Computed volume per atom, elastic constant C33 and Debye temperature of crystals that contain cobalt

The following table collects the calculated volume per atom, elastic constant C33 and Debye temperature of 11 crystals that contain cobalt. The calculations were carried out in the unnamed code at the PBEsol level.

```json
[
  {"crystal": "TiCo6W", "structure": "P-6m2", "volume per atom (Å³)": 11.06, "C33 (GPa)": 538.5, "elastic Debye temperature (K)": 540.4},
  {"crystal": "Ti2Co3Pt3", "structure": "R-3m", "volume per atom (Å³)": 13.18, "C33 (GPa)": 444.6, "elastic Debye temperature (K)": 432.7},
  {"crystal": "FeCo8Ni3", "structure": "P-31m", "volume per atom (Å³)": 10.47, "C33 (GPa)": 443.1, "elastic Debye temperature (K)": 525.8},
  {"crystal": "Co3IrSi4", "structure": "R3", "volume per atom (Å³)": 11.29, "C33 (GPa)": 424.7, "elastic Debye temperature (K)": 515.3},
  {"crystal": "TaCo2Ru", "structure": "P4/mmm", "volume per atom (Å³)": 12.53, "C33 (GPa)": 412.1, "elastic Debye temperature (K)": 467.5},
  {"crystal": "Co4W", "structure": "I4/m", "volume per atom (Å³)": 11.15, "C33 (GPa)": 371.6, "elastic Debye temperature (K)": 470.5},
  {"crystal": "CoPt", "structure": "P4/mmm", "volume per atom (Å³)": 12.95, "C33 (GPa)": 350.2, "elastic Debye temperature (K)": 393.6},
  {"crystal": "NbGaCo2", "structure": "P4/mmm", "volume per atom (Å³)": 12.52, "C33 (GPa)": 306.9, "elastic Debye temperature (K)": 448.2},
  {"crystal": "ScTaMnCo", "structure": "P4mm", "volume per atom (Å³)": 14.26, "C33 (GPa)": 298.1, "elastic Debye temperature (K)": 381.2},
  {"crystal": "Nb2CoRu", "structure": "P4/mmm", "volume per atom (Å³)": 14.77, "C33 (GPa)": 277.0, "elastic Debye temperature (K)": 303.4},
  {"crystal": "CaCoNiSi2", "structure": "I-4m2", "volume per atom (Å³)": 14.65, "C33 (GPa)": 190.2, "elastic Debye temperature (K)": 492.9}
]
```

The volume per atom ranges from 10.47 Å³ for FeCo8Ni3 to 14.77 Å³ for Nb2CoRu. Crystals with a larger volume per atom tend to have a lower Debye temperature. An exception is CaCoNiSi2 compared with CoPt. Although CaCoNiSi2 has the larger volume per atom, 14.65 Å³ against 12.95 Å³, its Debye temperature of 492.9 K is higher than the 393.6 K of CoPt.